### Survey of crystals of space group Imma that contain oxygen: lattice parameter a and lattice parameter b

The table lists the lattice parameter a and lattice parameter b of 7 crystals of space group Imma that contain oxygen, all calculated with vdW-DF-cx in SIESTA.

```
crystal,a (Å),b (Å)
ZnAlGaO4,5.813,5.89
Bi2BrClO2,5.576,5.58
SrZrO3,5.817,8.18
CrWO6,7.162,7.18
CrFe2O4,5.729,5.94
MgAlGaO4,5.832,5.91
LaYI2O2,5.700,5.71
```

The largest lattice parameter a belongs to CrWO6 (7.162 Å), the smallest lattice parameter a to Bi2BrClO2 (5.576 Å). There is a tendency for the lattice parameter a to be larger in crystals whose lattice parameter b is larger. SrZrO3 and CrWO6 go against the tendency. With 8.18 Å against 7.18 Å, the lattice parameter b of SrZrO3 is larger, while its lattice parameter a, 5.817 Å, is smaller than that of CrWO6, 7.162 Å.